## Densities of states near the Fermi level of crystals that contain nitrogen

Below are 9 crystals that contain nitrogen. The densities of states near the Fermi level shown for them are RPBE results from PySCF. The geometries were fixed in advance. They had been relaxed with PBEsol. The mean atomic mass is given by the composition. The calculations do not produce it.

| crystal | DOS within 0.2 eV of the Fermi level (states/eV per atom) | mean atomic mass (u) |
|---|---|---|
| Lu3InN (Pm-3m) | 0.352 | 130.7 |
| Pr3InN (Pm-3m) | 4.031 | 110.3 |
| La3InN (Pm-3m) | 0.462 | 109.1 |
| LuN (rock salt) | 0.028 | 94.5 |
| GaInAsN (P3m1) | 0.301 | 68.4 |
| ZrN (rock salt) | 0.324 | 52.6 |
| Ga2CuSiN4 (P-6m2) | 0.174 | 35.9 |
| Ca3GaN3 (P4/mmm) | 0.226 | 33.1 |
| Al2PN (P4/mmm) | 0.136 | 24.7 |

Pr3InN has the highest density of states near the Fermi level here, 4.031 states/eV per atom. LuN has the lowest, 0.028 states/eV per atom. Now compare the density of states near the Fermi level with the mean atomic mass. Crystals whose density of states near the Fermi level is higher mostly have a higher mean atomic mass too. This is a tendency, not a strict rule.

Not every pair follows this. For Ca3GaN3, the density of states near the Fermi level is 0.226 states/eV per atom, above the 0.028 states/eV per atom of LuN. But the mean atomic mass of Ca3GaN3 is 33.1 u, which is lower than the 94.5 u of LuN. Now split the table. 4 crystals contain indium. Their mean density of states near the Fermi level is 1.286 states/eV per atom. The others average 0.178 states/eV per atom.